Here we compare minimum optical phonon frequency, Debye temperature and c-axis lattice thermal conductivity at 300 K for 6 crystals of space group R3m. The values come from calculations with PET-OMAD-S, run in UPET.

<table>
<tr><th>crystal</th><th>min. optical phonon at Γ (cm⁻¹)</th><th>elastic Debye temperature (K)</th><th>c-axis lattice thermal conductivity at 300 K (W/(m K))</th></tr>
<tr><td>Ge11Pb3</td><td>19.11</td><td>208</td><td>1.8</td></tr>
<tr><td>Ga3In2Sb5</td><td>26.94</td><td>212</td><td>6.3</td></tr>
<tr><td>Ge11Sn3</td><td>26.57</td><td>263</td><td>8.5</td></tr>
<tr><td>AlIn4N5</td><td>52.76</td><td>402</td><td>34.1</td></tr>
<tr><td>GaAlP2</td><td>66.02</td><td>423</td><td>38.8</td></tr>
<tr><td>Sc3GaInN5</td><td>85.28</td><td>610</td><td>4.7</td></tr>
</table>

- Crystals with a higher minimum optical phonon frequency mostly have a higher Debye temperature as well. The trend is not strict.
- Ga3In2Sb5 goes against this. Its minimum optical phonon frequency is higher than that of Ge11Sn3, 26.94 cm⁻¹ against 26.57 cm⁻¹. Yet its Debye temperature is lower: 212 K against 263 K.
- At the top of the range is Sc3GaInN5, with the highest Debye temperature: 610 K. At the bottom is Ge11Pb3, with 208 K.